We report calculated volume per atom, Poisson's ratio, Debye temperature and bulk modulus for 8 crystals of space group C2/m. Calculations used PET-OMat-S in UPET 0.3.1.

```
crystal,volume per atom (Å³),Poisson's ratio,elastic Debye temperature (K),bulk modulus (GPa)
Pb5TeS4,28.65,0.268,197.8,46
Sr3Ru2S7,21.93,0.357,253.5,62
Al5Cu3Ag2,15.50,0.320,347.0,95
Zr7HfC8,12.99,0.212,648.8,220
Al5Fe2Ni3,11.88,0.286,543.3,165
ZrHf2TiN4,11.36,0.261,544.5,242
Sc3Ga2N5,10.94,0.251,700.8,194
Ti5VN6,9.48,0.265,824.1,272
```

In most cases the Debye temperature is lower where the Poisson's ratio is higher. For Al5Cu3Ag2 and Pb5TeS4 the trend does not hold: Al5Cu3Ag2 has the higher Poisson's ratio (0.320, 0.268 for Pb5TeS4), and its Debye temperature of 347.0 K is higher than the 197.8 K of Pb5TeS4.